The table lists the formation energy, mean nearest-neighbour distance and density of 8 crystals that contain tantalum, calculated at the PBEsol level with VASP. Unlike the other columns, the mean atomic mass is determined by the formula alone and not by the calculations.

```
crystal      structure  mean atomic mass (u)  formation energy (eV/atom)  mean nearest-neighbour distance (Å)  density (g/cm³)
Na2TaMn3O8        R-3m                  37.1                      -1.948                                2.015              5.2
TaNbO4          Pmn2_1                  56.3                      -2.676                                1.993              8.0
TaVN2           P4/mmm                  65.0                      -1.142                                2.121             11.2
TaWSi3Ge          P4mm                  86.9                      -0.379                                2.640             10.1
TaNb5As6          Amm2                  91.3                      -0.721                                2.608              8.8
Ta4WC5            C2/m                  96.8                      -0.500                                2.196             14.8
Ti3Ta2CuRu4       P4mm                  97.3                      -0.462                                2.642             11.1
TaMo2             Cmcm                 124.3                      -0.163                                2.706             12.9
```

The formation energy generally follows the mean nearest-neighbour distance, being higher in crystals whose mean nearest-neighbour distance is larger. This tendency is not without exceptions. Although TaNb5As6 has the larger mean nearest-neighbour distance (2.608 Å against 2.196 Å for Ta4WC5), its formation energy of -0.721 eV/atom is lower than that of Ta4WC5, -0.500 eV/atom.